# Minimum direct gaps for a set of crystals of four elements

For this part of the work we calculated the minimum direct gaps of 8 crystals of four elements, using HSE06+D3(BJ)-ATM as implemented in the unnamed plane-wave code, and the results are collected in the table below. The structures used here were relaxed beforehand with r2SCAN. We list the mean atomic mass only for reference, since it follows from the chemical formula and not from the calculations.

| crystal | minimum direct gap (eV) | mean atomic mass (u) |
|---|---|---|
| NaMgBO3 (C2/c) | 5.7 | 18 |
| NaMgAlO3 (C2/c) | 4.3 | 20 |
| NaMgGaO3 (C2/c) | 4.1 | 28 |
| KTi2BiO6 (Fm-3m) | 3.3 | 44 |
| Ba3ZrTi2O9 (Amm2) | 3.8 | 50 |
| BaSrHf2O6 (Imm2) | 5.5 | 68 |
| Bi4PIO4 (C2/m) | 1.0 | 106 |
| Bi4AsIO4 (C2/m) | 0.9 | 110 |

There is a general tendency for the minimum direct gap to be smaller where the mean atomic mass is higher, even if not every crystal follows it. This tendency does not hold everywhere. BaSrHf2O6 has a higher mean atomic mass than NaMgGaO3 (68 u against 28 u), yet its minimum direct gap of 5.5 eV is larger than the 4.1 eV of NaMgGaO3. The largest minimum direct gap in the table belongs to NaMgBO3 (5.7 eV), and the smallest to Bi4AsIO4 (0.9 eV). The values NaMgBO3 5.7 eV, NaMgAlO3 4.3 eV, NaMgGaO3 4.1 eV show the minimum direct gap falling with every step down the group of the one element that changes. Taking the mean minimum direct gap separately, we obtain 1.7 eV for the 3 crystals that contain bismuth and 4.7 eV for all others.